Calculated band gaps for crystals of space group Cmmm that contain oxygen

Below you will find 6 crystals of space group Cmmm that contain oxygen. Their band gaps were calculated with optB88-vdW, and CP2K was the program used. Before these calculations, the crystal structures had been relaxed with r2SCAN. The column with the mean atomic mass is worked out from the formula and is not an output of the calculations.

| crystal | mean atomic mass (u) | band gap (eV) |
|---|---|---|
| Hf3NbO8 | 63.0 | 0.00 |
| HfSn3O8 | 55.2 | 1.96 |
| Ba3ZrTi2O9 | 49.5 | 2.09 |
| Nb3WO8 | 49.2 | 0.00 |
| Zr3HfO8 | 48.3 | 3.65 |
| AlWO4 | 45.8 | 0.00 |

It is worth checking whether band gap and mean atomic mass are related. For these crystals, no clear link can be seen.